## Calculated mean nearest-neighbour distances of crystals that contain silicon

For this exercise we computed the mean nearest-neighbour distances of 14 crystals that contain silicon with PBEsol, using GPAW 26.7.0, and collected the results in the following table. Keep in mind that the mean atomic mass needs no calculation at all: the formula alone determines it.

| crystal | structure | mean atomic mass (u) | mean nearest-neighbour distance (Å) |
|---|---|---|---|
| MgSiO3 | Cmcm | 20.08 | 1.8551 |
| HfSiSn2O8 | Immm | 47.67 | 1.9160 |
| Si7C | Amm2 | 26.08 | 2.1406 |
| CuSiB | P6_3/mmc | 34.15 | 2.1872 |
| SiSnS4 | C2 | 45.84 | 2.2036 |
| Be2SiGeAs3P | P1 | 46.81 | 2.2307 |
| Si2GeP4 | P2_1/m | 36.10 | 2.2631 |
| MgCdSi2As2P2 | C2 | 50.58 | 2.3586 |
| Si11Pb | P3m1 | 43.01 | 2.3719 |
| CdCuAgSiSe4 | I-4 | 78.47 | 2.3992 |
| Ta3Co3SiGe2 | P-6 | 99.22 | 2.4288 |
| CeIr2Si2 | I4/mmm | 116.15 | 2.5483 |
| HfSiS | P4/nmm | 79.55 | 2.5767 |
| Si3Sn5 | P3m1 | 84.73 | 2.5854 |

As for the mean nearest-neighbour distance, the two ends of the range are marked by Si3Sn5 with 2.5854 Å and by MgSiO3 with 1.8551 Å. There is a general tendency in the table for the mean atomic mass to increase as the mean nearest-neighbour distance increases. Contrary to this tendency, Si2GeP4 has a larger mean nearest-neighbour distance than HfSiSn2O8 (2.2631 Å against 1.9160 Å), while its mean atomic mass is lower (36.10 u against 47.67 u).